## Minimum direct gap and electron affinity of films that contain arsenic

The minimum direct gap and electron affinity of 13 films that contain arsenic are given below. Each value is a calculated result. The calculations used PBEsol in VASP 6.6.1.

| crystal | crystal structure | film | minimum direct gap (eV) | electron affinity (eV) |
|---|---|---|---|---|
| Mg5Si5Bi2As8(11-20) | – | 10 Å, Bi at the surface | 0.30 | 4.2 |
| Al3Ga2As3P2(11-20) | R3m | 4.0 Å | 1.99 | 3.8 |
| In5Sb2As3(11-20) | R3m | 8.9 Å | 0.74 | 4.0 |
| CoAs2(010) | P2_1/c | 5.8 Å | 0.36 | 4.7 |
| Al2InSbAs2(010) | Imm2 | 4.2 Å | 0.97 | 3.8 |
| AlB2AsP2(11-20) | P3m1 | 6.7 Å | 0.52 | 4.8 |
| In2AsN(11-20) | P3m1 | 7.7 Å | 0.49 | 4.6 |
| Al5SbAs4(11-20) | R3m | 4.1 Å | 1.88 | 3.8 |
| SrFe2As2(101) | I4/mmm | 3.7 Å | 0.29 | 4.3 |
| Ga5SbAs4(100) | Imm2 | 8.2 Å | 0.86 | 4.0 |
| Zn6As3BrCl2(10-10) | P31m | 6.2 Å | 1.48 | 4.0 |
| BeGeAs2(11-20) | P3m1 | 7.6 Å | 1.01 | 4.6 |
| Al4AsP3(010) | Cm | 3.9 Å | 2.22 | 3.8 |

The largest minimum direct gap belongs to Al4AsP3(010), with 2.22 eV. The smallest belongs to SrFe2As2(101), with 0.29 eV. Crystals with a larger electron affinity mostly have a smaller minimum direct gap. This is a tendency, not a strict rule. An exception: AlB2AsP2(11-20) has an electron affinity of 4.8 eV, above the 4.3 eV of SrFe2As2(101). Its minimum direct gap, 0.52 eV, is larger than the 0.29 eV of SrFe2As2(101). Compare also BeGeAs2(11-20) with In5Sb2As3(11-20). The electron affinity is larger for BeGeAs2(11-20), at 4.6 eV against 4.0 eV. The minimum direct gap does not follow. For BeGeAs2(11-20) it is 1.01 eV, and for In5Sb2As3(11-20) it is 0.74 eV, so it is larger for BeGeAs2(11-20). The 5 crystals that contain aluminium have a mean minimum direct gap of 1.52 eV. The remaining crystals average 0.69 eV.